For each of 6 tin interstitials in crystals that contain sulfur, the table gives the defect formation energy and maximum shift of a host atom, computed with r2SCAN using the VASP code.

```
crystal,crystal structure,defect,defect formation energy (eV),max. shift of a host atom (Å)
PdSnS,Pca2_1,"Sn interstitial, cell of 25 atoms",4.309,1.2
GeSnSeS,R3m,"Sn interstitial, cell of 29 atoms",2.487,1.4
Sn2SO3,R-3m,"Sn interstitial, cell of 25 atoms",1.839,0.5
SnSeS,Imma,"Sn interstitial, cell of 25 atoms",0.644,0.1
TiSn3S8,R-3m,"Sn interstitial, cell of 25 atoms",-0.155,0.3
ZrTiSn2S8,C2/m,"Sn interstitial, cell of 25 atoms",-0.262,0.2
```

Where the maximum shift of a host atom is larger, the defect formation energy is usually higher as well. The comparison of the Sn interstitial in GeSnSeS with the Sn interstitial in PdSnS goes against the trend. With 1.4 Å to 1.2 Å, the Sn interstitial in GeSnSeS has the larger maximum shift of a host atom, but with 2.487 eV to 4.309 eV, its defect formation energy is the lower of the two.

These energies are for neutral defects, with atoms exchanged against the pure elements.